### Band gaps of crystals that contain hafnium

The band gaps below are computed values. We got them with AM05 in Quantum ESPRESSO 7.5, for 12 crystals that contain hafnium. The geometries here were relaxed with PBEsol first. These calculations used them as they were. Everything is calculated except the mean atomic mass. That one you read off the formula.

```
crystal	band gap (eV)	mean atomic mass (u)
HfN (rock salt)	0.000	96.2
HfZn2 (cubic Laves)	0.000	103.1
ZrHf2NbO8 (Pmm2)	0.000	55.8
ZrHfSi4 (P2/c)	0.000	63.7
ZrHfSe2O2 (Pmm2)	0.700	76.6
Sr2HfTiO6 (P4/mmm)	1.857	49.8
HfSnPb2O6 (Pmm2)	2.378	80.8
ZrHf2SnO8 (Pmm2)	2.553	57.9
ZrHfO4 (R-3m)	3.437	55.6
Sr2ZrHfO6 (P4/mmm)	3.440	54.1
ZrHf2TiO8 (P-42m)	3.460	52.0
Li8HfO6 (R-3)	5.538	22.0
```

ZrHf2NbO8 and ZrHfO4 have nearly equal mean atomic masses, 55.8 u and 55.6 u. Their band gaps differ clearly, 0.000 eV and 3.437 eV. Now compare the mean atomic mass with the band gap. A higher mean atomic mass mostly comes with a smaller band gap.

Here's an exception. The mean atomic mass of HfSnPb2O6, 80.8 u, is higher than the 55.8 u of ZrHf2NbO8. Even so, the band gap of HfSnPb2O6 is larger: 2.378 eV, where ZrHf2NbO8 has 0.000 eV. Same thing with ZrHfO4 and Sr2HfTiO6. Look at mean atomic mass first. ZrHfO4 is at 55.6 u and Sr2HfTiO6 is at 49.8 u, so ZrHfO4 has the higher mean atomic mass. Now band gap. ZrHfO4 is at 3.437 eV and Sr2HfTiO6 is at 1.857 eV. So the band gap of ZrHfO4 is larger. Mean band gap: 2.596 eV for the 9 crystals that contain oxygen, 0.000 eV for the others.